Computed values for crystals of four elements: minimum direct gaps

For 12 crystals of four elements I ran B3LYP calculations in VASP. The table shows the resulting minimum direct gaps. The structures were relaxed beforehand with PBEsol, not with the method used for these values. I didn't compute the mean atomic mass. It is simply worked out from the formula.

| crystal | structure | mean atomic mass (u) | minimum direct gap (eV) |
|---|---|---|---|
| ZnHgTeSe | R3m | 118.1 | 0.4 |
| AlGa2In3P6 | P31m | 58.1 | 2.2 |
| AlGaAsP | Pmm2 | 50.7 | 2.7 |
| Cs2ScCuCl6 | P-3m1 | 58.7 | 3.8 |
| ZrTiPb2O6 | Amm2 | 64.9 | 3.9 |
| BaSn2PbO6 | P4/mmm | 67.8 | 3.9 |
| La2ScInO6 | Fm-3m | 53.4 | 4.7 |
| LuAlIn2O6 | R3 | 52.8 | 4.7 |
| ZrSi4GeN8 | F-43m | 27.7 | 5.0 |
| La2ScGaO6 | Fm-3m | 48.8 | 5.0 |
| Sr2HfSnO6 | P4/m | 56.8 | 6.1 |
| LuScSi2O7 | C2 | 35.3 | 7.1 |

Crystals with a larger minimum direct gap mostly have a lower mean atomic mass, though not in every case. I'd point to BaSn2PbO6 and AlGa2In3P6 as one exception. The minimum direct gap is 3.9 eV for BaSn2PbO6 and 2.2 eV for AlGa2In3P6, while the mean atomic mass is 67.8 u for BaSn2PbO6 and 58.1 u for AlGa2In3P6, so the mean atomic mass of BaSn2PbO6 is higher despite its larger minimum direct gap.